In the table, calculated values of the effective electron mass, density and mean nearest-neighbour distance are given for 12 crystals that contain molybdenum. The calculations were performed with Quantum ESPRESSO 7.5 at the rev-vdW-DF2 level.

| crystal | structure | electron mass (mₑ) | density (g/cm³) | mean nearest-neighbour distance (Å) |
|---|---|---|---|---|
| W3MoTe8 | P-6m2 | 0.485 | 9.0 | 2.74 |
| W3MoTe3Se5 | P3m1 | 0.486 | 8.8 | 2.61 |
| WMoTe4 | P-3m1 | 0.492 | 8.5 | 2.74 |
| WMo3Te8 | P-6m2 | 0.514 | 8.1 | 2.74 |
| WMo3Te6Se2 | P3m1 | 0.517 | 8.0 | 2.69 |
| MoTe2 | P6_3/mmc | 0.495 | 7.6 | 2.73 |
| MoSe2 | P6_3/mmc | 0.564 | 6.9 | 2.53 |
| WMo2Se2S4 | P3m1 | 0.654 | 6.5 | 2.44 |
| MoS2 | R3m | 0.650 | 5.0 | 2.41 |
| MoS2 | P6_3/mmc | 0.611 | 4.9 | 2.41 |
| MoBr2O2 | Cc | 0.989 | 4.2 | 2.04 |
| MoCl6 | Im-3m | 2.131 | 2.1 | 2.30 |

The extremes of the effective electron mass are given by MoCl6 with 2.131 mₑ at the upper end and by W3MoTe8 with 0.485 mₑ at the lower end. The density and the effective electron mass are found to change in opposite directions in most cases. WMo2Se2S4 goes against this: its density is higher than that of MoS2 (P6_3/mmc) (6.5 g/cm³ against 4.9 g/cm³), yet its effective electron mass is larger (0.654 mₑ against 0.611 mₑ).